### Results for crystals of space group I4/mmm: lattice parameter a and Fermi velocity

I've put the lattice parameter a and Fermi velocity of 9 crystals of space group I4/mmm into the table below. The figures come from LDA calculations run in GPAW 26.7.0.

```
crystal  a (Å)  mean Fermi velocity (×10⁵ m/s)
AlCu2     2.98                            10.4
TaSi2     3.24                             7.6
Ag        3.31                            14.1
TaGe2     3.33                             7.9
NbAs2     3.38                             8.2
HfH2      3.44                             5.2
ZrH2      3.48                             4.6
YAu2      3.65                             6.6
NbGa3     3.74                             3.6
```

The table suggests that the lattice parameter a tends to be smaller in crystals whose Fermi velocity is higher, at least as a rule. Take NbAs2 and TaSi2, which do not fit: the Fermi velocity of NbAs2 is higher (8.2 ×10⁵ m/s, against 7.6 ×10⁵ m/s for TaSi2), whilst its lattice parameter a is larger (3.38 Å, against 3.24 Å). The Fermi velocity is highest for Ag, at 14.1 ×10⁵ m/s, and lowest for NbGa3, at 3.6 ×10⁵ m/s.